This table contains 12 films with (11-20) faces that contain nitrogen. Their electron affinity and band gap were computed in the unnamed code with r2SCAN.

| crystal | crystal structure | film | electron affinity (eV) | band gap (eV) |
|---|---|---|---|---|
| Li5NCl2(11-20) | R-3m | 7.2 Å | 1.545 | 2.029 |
| AlBN2(11-20) | P3m1 | 7.1 Å | 2.483 | 2.614 |
| YScInN3(11-20) | P3m1 | 8.4 Å | 2.565 | 1.035 |
| GaAgBrN(11-20) | R3m | 10.0 Å | 5.545 | 0.833 |
| Y3In2N5(11-20) | R-3m | 3.4 Å | 2.770 | 0.851 |
| InBPN(11-20) | P3m1 | 10.1 Å | 4.144 | 0.570 |
| Y3AlN4(11-20) | R-3m | 5.0 Å | 2.586 | 0.486 |
| In2PN(11-20) | P3m1 | 9.7 Å | 4.728 | 0.467 |
| MgCN2(11-20) | P6_3/mmc | 4.9 Å | 1.852 | 3.262 |
| BN(11-20) | wurtzite | 10.2 Å | 2.343 | 4.603 |
| Al2InN3(11-20) | – | 10 Å, In at the surface | 3.813 | 1.504 |
| ZrZnN2(11-20) | P3m1 | 6.5 Å | 2.029 | 2.510 |

For BN(11-20) a band gap of 4.603 eV was obtained, the largest in the set, and for In2PN(11-20) one of 0.467 eV, the smallest. Where the electron affinity is larger, the band gap is mostly smaller.

An exception is found in BN(11-20) and Li5NCl2(11-20): the electron affinity of BN(11-20) is larger (2.343 eV against 1.545 eV), yet its band gap is larger (4.603 eV against 2.029 eV). A deviation of the same kind is observed for GaAgBrN(11-20) relative to Y3AlN4(11-20). The electron affinity of GaAgBrN(11-20) is larger, at 5.545 eV against 2.586 eV, but a larger band gap is obtained for it (0.833 eV against 0.486 eV). The mean band gap is 0.885 eV for the 5 crystals that contain indium and 2.334 eV for all others.